We look at 6 films with (001) faces. Their work function and surface energy were calculated with r2SCAN. The code was GPAW 26.7.0.

```
crystal	crystal structure	film	work function (eV)	surface energy (J/m²)
VC(001)	rock salt	10.3 Å	4.216	1.33
Au(001)	fcc	8.3 Å	5.051	1.05
Ru2SiGe(001)	P2_1	14.3 Å	4.578	2.30
YS(001)	rock salt	10.9 Å	2.353	0.72
Cd(001)	I4/mmm	4.3 Å	3.852	0.81
NiP2(001)	C2/c	14.5 Å	5.092	1.83
```

The largest work function in the table belongs to NiP2(001). The smallest belongs to YS(001). Sort the crystals by surface energy. The work function then mostly rises along the list. So a higher surface energy tends to go with a larger work function. The tendency does not hold for VC(001) and Au(001). The surface energy is 1.33 J/m² for VC(001) and 1.05 J/m² for Au(001). The work function is 4.216 eV for VC(001) and 5.051 eV for Au(001), so smaller for VC(001).